**Table of minimum direct gap and electron affinity for films with (11-20) faces that contain sulfur**

Each row of the table is one of 10 films with (11-20) faces that contain sulfur. The columns give the minimum direct gap and electron affinity. All entries were obtained with PBEsol in SIESTA 5.4.2. Structures were not relaxed in this step. They had been relaxed beforehand with r2SCAN.

```
crystal           crystal structure    film  minimum direct gap (eV)  electron affinity (eV)
Zr2HfS6(11-20)                P-3m1   9.4 Å                      0.5                   5.008
MgPbSeS(11-20)                P-6m2   5.9 Å                      0.6                   4.328
Sn3TeSeS(11-20)                P3m1   8.5 Å                      1.1                   3.674
Cd4Te2SeS(11-20)                R3m  11.0 Å                      1.3                   4.159
NaS(11-20)                 P6_3/mmc   8.9 Å                      1.4                   2.337
Cd5SeS4(11-20)                  R3m   8.3 Å                      1.8                   4.218
CdHgTeS(11-20)                  R3m   4.4 Å                      2.0                   3.553
CsLuS2(11-20)                  R-3m   4.0 Å                      2.9                   1.892
MgZn4SeS4(11-20)                R3m   3.9 Å                      3.2                   2.743
ZnS(11-20)                 wurtzite   3.8 Å                      3.7                   2.752
```

Where the electron affinity is larger, the minimum direct gap is mostly smaller. Compare Cd5SeS4(11-20) with Sn3TeSeS(11-20). Cd5SeS4(11-20) has the larger electron affinity of the two, 4.218 eV against 3.674 eV. Its minimum direct gap is still larger, 1.8 eV against 1.1 eV. This pair is an exception.